The table below lists the Debye temperature and shear modulus of 7 crystals that contain strontium, all calculated with SevenNet-l3i5 in SevenNet 0.13.0.

```
crystal        structure  elastic Debye temperature (K)  shear modulus (GPa)
BaSr2Ti3O9         P-3m1                          614.5                 98.8
SrCaHf2O6           Amm2                          483.1                 86.1
Sr3FeWO7            I4mm                          418.8                 55.8
SrMgC2O6          Pmc2_1                          392.4                 23.4
NaSr2AuO4         P4/mmm                          336.2                 39.4
BaSr3Cl4F4          I4mm                          266.3                 19.7
SrMgGe      half-Heusler                          221.6                 14.6
```

Crystals with a higher Debye temperature tend to have a higher shear modulus as well, though this is a tendency and not a strict rule. For SrMgC2O6 and NaSr2AuO4 the rule breaks down. The Debye temperature is 392.4 K for SrMgC2O6 and 336.2 K for NaSr2AuO4, while the shear modulus is 23.4 GPa for SrMgC2O6 and 39.4 GPa for NaSr2AuO4, so the shear modulus of SrMgC2O6 is lower. The shear modulus ranges from 14.6 GPa for SrMgGe up to 98.8 GPa for BaSr2Ti3O9.